# Crystals of two elements compared by minimum optical phonon frequency, maximum zone-centre phonon frequency without LO shift, density of states near the Fermi level and density

Below are 8 crystals of two elements with their minimum optical phonon frequency, maximum zone-centre phonon frequency without LO shift, density of states near the Fermi level and density, all computed at the revPBE level using VASP.

```
crystal         min. optical phonon at Γ (cm⁻¹)  max. phonon at Γ, no LO shift (cm⁻¹)  DOS within 0.2 eV of the Fermi level (states/eV per atom)  density (g/cm³)
MgB2 (P6/mmm)                            329.45                                 680.6                                                       0.24             2.60
AlB2 (P6/mmm)                            282.15                                 971.4                                                       0.13             3.10
ZrB2 (P6/mmm)                            443.82                                 761.5                                                       0.11             6.00
AlAg (WC type)                           118.74                                 238.6                                                       0.25             6.49
AlRh (WC type)                           221.63                                 348.3                                                       0.72             7.42
NbGe2 (I4/mmm)                           150.40                                 209.8                                                       0.32             7.87
VIr (P4/mmm)                             163.43                                 232.3                                                       1.13            14.34
Pt2Si (I4/mmm)                           126.34                                 316.2                                                       0.26            14.50
```

In this set, the density is highest for Pt2Si (14.50 g/cm³) and lowest for MgB2 (2.60 g/cm³). Crystals with a higher density tend to have a higher density of states near the Fermi level as well. Despite a density of 6.00 g/cm³, higher than the 2.60 g/cm³ of MgB2, ZrB2 has a density of states near the Fermi level of 0.11 states/eV per atom, which is lower than the 0.24 states/eV per atom of MgB2. Another exception is Pt2Si. Compared with AlRh, it has a higher density, 14.50 g/cm³ against 7.42 g/cm³, yet a density of states near the Fermi level that is lower, 0.26 states/eV per atom against 0.72 states/eV per atom.